The table lists density and volume per atom for 11 crystals of three elements, calculated with PBE in the unnamed code. The mean atomic mass is not a calculated result but follows from the formula.

```
crystal   structure  density (g/cm³)  volume per atom (Å³)  mean atomic mass (u)
ZrOsP3       P4/mmm             4.89                  25.4                  74.9
RbGe2Sb3   P6_3/mmc             5.49                  30.1                  99.3
Al2SiO       P6/mmm             2.43                  16.8                  24.5
SrHfSb2      P6/mmm             4.98                  42.5                 127.4
PdRu2B4        Immm             8.70                   9.6                  50.3
WMoGe4       Pmc2_1             9.83                  16.1                  95.1
CdSnO2         P4mm             5.74                  19.0                  65.8
Sc2AgAu3     P6/mmm             9.98                  21.9                 131.4
Be3PdCl3      Pm-3m             3.70                  15.4                  34.3
NbGa2N2      P4/mmm             4.48                  19.3                  52.1
Li3OF         Pm-3m             1.86                  10.0                  11.2
```

A higher mean atomic mass mostly goes with a larger volume per atom. Compared with NbGa2N2, WMoGe4 has a higher mean atomic mass (95.1 u, 52.1 u) and still a smaller volume per atom (16.1 Å³, 19.3 Å³). SrHfSb2 shows the largest volume per atom here (42.5 Å³), while PdRu2B4 shows the smallest (9.6 Å³).

With PBE, volumes usually come out slightly larger than measured and densities slightly too low.